This table gives the density, volume per atom, formation energy and maximum zone-centre phonon frequency without LO shift of 9 crystals that contain lead. The figures were calculated, using SevenNet-l3i5 within SevenNet.

```
crystal,density (g/cm³),volume per atom (Å³),formation energy (eV/atom),"max. phonon at Γ, no LO shift (cm⁻¹)"
TaAlPb2O6 (P4/mmm),9.5,12.589,-2.20,703
ZrHfPb2O6 (Fm-3m),8.9,14.634,-2.46,808
ScPb2BiO6 (Amm2),8.3,15.373,-1.58,586
PbTiO3 (cubic perovskite),8.0,12.524,-2.29,469
SnPbSO2 (I4mm),7.4,17.403,-0.87,498
Pb7SeS6 (R3m),5.6,36.610,-0.40,225
Ca2TiPbO6 (Amm2),5.0,14.313,-2.31,740
RbPbI3 (cubic perovskite),4.3,51.410,-1.06,69
CsPbBrCl2 (P4/mmm),4.1,39.614,-1.51,105
```

Of the crystals listed, ZrHfPb2O6 has the highest maximum zone-centre phonon frequency without LO shift (808 cm⁻¹) and RbPbI3 the lowest (69 cm⁻¹). As a general trend, a crystal with a higher formation energy tends to have a lower maximum zone-centre phonon frequency without LO shift. Compare ScPb2BiO6 with PbTiO3. The formation energy is −1.58 eV/atom for ScPb2BiO6 and −2.29 eV/atom for PbTiO3, so ScPb2BiO6 has the higher formation energy, but its maximum zone-centre phonon frequency without LO shift is higher: 586 cm⁻¹ against 469 cm⁻¹. Another counter-example is given by SnPbSO2 and CsPbBrCl2. Although SnPbSO2 has a higher formation energy (−0.87 eV/atom, against −1.51 eV/atom for CsPbBrCl2), its maximum zone-centre phonon frequency without LO shift of 498 cm⁻¹ is higher than the 105 cm⁻¹ found for CsPbBrCl2.